For 8 crystals of space group F-43m that contain tin, the table gives density of states near the Fermi level and Fermi velocity. The values come from PBE calculations run in GPAW. The mean atomic mass follows directly from each formula and is not a result of the calculations.

```
crystal   DOS within 0.2 eV of the Fermi level (states/eV per atom)  mean atomic mass (u)  mean Fermi velocity (×10⁵ m/s)
MnAlNiSn                                                       0.68                  64.8                           3.043
CoNi2Sn                                                        1.45                  73.8                           2.104
MnNiGeSn                                                       0.89                  76.2                           3.515
MnNiRhSn                                                       0.76                  83.8                           4.042
Ni2PdSn                                                        0.68                  85.6                           5.016
Ni2AuSn                                                        0.64                 108.3                           5.717
AgPd2Sn                                                        0.41                 109.9                           8.873
Cu2AuSn                                                        0.24                 110.7                          10.870
```

The highest Fermi velocity in the table belongs to Cu2AuSn, at 10.870 ×10⁵ m/s, and the lowest to CoNi2Sn, at 2.104 ×10⁵ m/s. On the whole, Fermi velocity follows mean atomic mass: where the mean atomic mass is higher, the Fermi velocity tends to be higher.

The trend does not hold for CoNi2Sn and MnAlNiSn. Although the mean atomic mass of CoNi2Sn is higher (73.8 u versus 64.8 u), its Fermi velocity is lower (2.104 ×10⁵ m/s versus 3.043 ×10⁵ m/s). A mean Fermi velocity of 3.533 ×10⁵ m/s holds for the 3 crystals that contain manganese, against 6.516 ×10⁵ m/s for the rest.

Such calculations leave open whether all of these crystals can be made, since some exist only on paper.